Here I report calculated lattice parameter a and shear modulus for 11 crystals of space group Pm-3m that contain carbon. All values come from PBE calculations carried out in VASP 6.6.1.

```
crystal  a (Å)  shear modulus (GPa)
Ni3PbC    3.96                   39
Fe4C      3.76                   46
CdNi3C    3.87                   63
Sc3SnC    4.53                   82
Sc3TlC    4.56                   82
Sc3InC    4.56                   82
Sc3AlC    4.51                   84
Sc3GaC    4.48                   86
HgRu3C    4.11                  105
AlCo3C    3.72                  116
Ta4C3N    4.46                  206
```

The lattice parameter a neither rises nor falls steadily in the series Sc3AlC 4.51 Å, Sc3GaC 4.48 Å, Sc3InC 4.56 Å, Sc3TlC 4.56 Å. In these data, knowing the lattice parameter a of a crystal says little about its shear modulus. Among the crystals, 5 contain scandium. Their mean lattice parameter a is 4.53 Å, compared with 3.98 Å for the others.